# A table of density, volume per atom and band gap for crystals of space group R-3m that contain indium

The table below lists 11 crystals of space group R-3m that contain indium with their density, volume per atom and band gap, all of them calculated with LDA in VASP.

| crystal | density (g/cm³) | volume per atom (Å³) | band gap (eV) |
|---|---|---|---|
| NaInO2 | 5.897 | 11.95 | 2.14 |
| ScGaIn2N4 | 7.434 | 11.18 | 1.16 |
| Y3InN4 | 6.707 | 13.54 | 0.81 |
| GaInN2 | 8.237 | 10.71 | 0.54 |
| Sc3InN4 | 5.636 | 11.26 | 0.51 |
| In | 7.542 | 25.28 | 0.00 |
| InBi | 9.700 | 27.71 | 0.00 |
| MgIn | 5.225 | 22.11 | 0.00 |
| In2Se3 | 6.496 | 23.85 | 0.00 |
| GaInTe2 | 6.984 | 26.14 | 0.00 |
| Mg4AlIn3 | 4.562 | 21.32 | 0.00 |

Of all the crystals here, the density is highest for InBi (9.700 g/cm³) and lowest for Mg4AlIn3 (4.562 g/cm³). Knowing the density of a crystal here doesn't tell you much about its volume per atom, since the two aren't related in any obvious way. It helps to remember that density is the mean atomic mass over the volume per atom, and if the mass is in u and the volume in Å³, a factor of 1.6605 turns the result into g/cm³. The density of ScGaIn2N4 is 7.434 g/cm³ and that of In is 7.542 g/cm³, about the same. Their volumes per atom, though, come out quite different: 11.18 Å³ and 25.28 Å³.